Data brief on silver-doped crystals: distance to the site's neighbours and change in volume per atom

Below are the distance to the site's neighbours and change in volume per atom of 14 silver-doped crystals, each calculated with PBE using Quantum ESPRESSO.

| crystal | crystal structure | defect | mean distance to neighbours (Å) | change in volume (%) |
|---|---|---|---|---|
| NaLiPt4 | F-43m | Ag-doped, cell of 24 atoms | 3.108 | -0.483 |
| Zr2Au | I4/mmm | Ag-doped, cell of 27 atoms | 3.090 | 0.060 |
| Au | fcc | Ag-doped, cell of 27 atoms | 2.930 | -0.081 |
| Sr2TiSnO6 | I4/m | Ag-doped, cell of 40 atoms | 2.886 | -0.339 |
| NaAu2 | cubic Laves | Ag-doped, cell of 24 atoms | 2.803 | 0.101 |
| MnSe | NiAs type | Ag-doped, cell of 36 atoms | 2.779 | 0.714 |
| PdIr2 | I4/mmm | Ag-doped, cell of 27 atoms | 2.770 | 0.633 |
| Ni | fcc | Ag-doped, cell of 27 atoms | 2.561 | 2.522 |
| CoNi2S4 | I4_1/amd | Ag-doped, cell of 28 atoms | 2.414 | 4.215 |
| MgZnO2 | P3m1 | Ag-doped, +0.8% biaxial strain in the (0001) plane, cell of 36 atoms | 2.242 | 1.409 |
| ZnBeO2 | I-42d | Ag-doped, cell of 40 atoms | 2.175 | 1.370 |
| CuOsO3 | R-3c | Ag-doped, cell of 40 atoms | 2.169 | 1.144 |
| SiGe3O8 | Cmmm | Ag-doped, cell of 48 atoms | 2.036 | 3.289 |
| SiO2 | I-42d | Ag-doped, cell of 24 atoms | 2.034 | 4.357 |

Crystals with a larger distance to the site's neighbours mostly have a smaller change in volume per atom, though not in every case. Compare Ag-doped Ni with Ag-doped CuOsO3: Ag-doped Ni has the larger distance to the site's neighbours (2.561 Å versus 2.169 Å), but a change in volume per atom (2.522 %) that is larger than that of Ag-doped CuOsO3 (1.144 %).

The crystals that contain gold, 3 in number, average 0.027 % in change in volume per atom, while the rest average 1.712 %. I find the largest change in volume per atom for Ag-doped SiO2 (4.357 %) and the smallest for Ag-doped NaLiPt4 (-0.483 %).